This table holds calculated maximum zone-centre phonon frequency without LO shift and elastic constant C44 for 8 crystals of two elements. I ran the calculations in GPAW at the PBEsol level.

\begin{tabular}{lrr}
\hline
crystal & max. phonon at Γ, no LO shift (cm⁻¹) & C44 (GPa) \\
\hline
Cr3Sn (Pm-3n) & 300 & 90.2 \\
TaMo2 (P-3m1) & 233 & 121.7 \\
ScAg (CsCl type) & 169 & 50.1 \\
YAl3 (Cu3Au type) & 299 & 67.5 \\
KCl (rock salt) & 141 & 6.3 \\
GeO2 (rutile) & 834 & 145.3 \\
TaN (NiAs type) & 675 & 295.1 \\
CuO (rock salt) & 381 & 47.9 \\
\hline
\end{tabular}

In this table the highest elastic constant C44 belongs to TaN, with 295.1 GPa, and the lowest elastic constant C44 to KCl, with 6.3 GPa. I find that a higher maximum zone-centre phonon frequency without LO shift usually goes with a higher elastic constant C44 here. One deviation concerns CuO and TaMo2: with 381 cm⁻¹ against 233 cm⁻¹, CuO has the higher maximum zone-centre phonon frequency without LO shift, yet its elastic constant C44, 47.9 GPa, is lower than the 121.7 GPa of TaMo2.